# Computed minimum direct gap and effective electron mass for crystals of space group I-4

Calculations with PBEsol in GPAW 26.7.0 with local orbitals provided the minimum direct gap and effective electron mass of 6 crystals of space group I-4, which are listed in the table below. The structures were taken from an earlier relaxation with r2SCAN.

```
crystal,minimum direct gap (eV),electron mass (mₑ)
InAsS4,2.2,0.9
GaAsS4,2.0,0.8
TiAlAgTe4,0.9,0.8
ZrAlAgTe4,1.2,0.6
AlAgSnTe4,0.8,0.4
LiGa2CuSe4,0.9,0.1
```

Among these crystals, InAsS4 has the largest minimum direct gap, at 2.2 eV, and AlAgSnTe4 the smallest, at 0.8 eV. In general, a larger effective electron mass goes with a larger minimum direct gap, although the trend is not strict. The comparison of TiAlAgTe4 with ZrAlAgTe4 departs from the trend: the effective electron mass is 0.8 mₑ for TiAlAgTe4 and 0.6 mₑ for ZrAlAgTe4, but the minimum direct gap is 0.9 eV and 1.2 eV, so TiAlAgTe4 has the smaller value. The 3 crystals that contain tellurium have a mean minimum direct gap of 1.0 eV, while the others average 1.7 eV.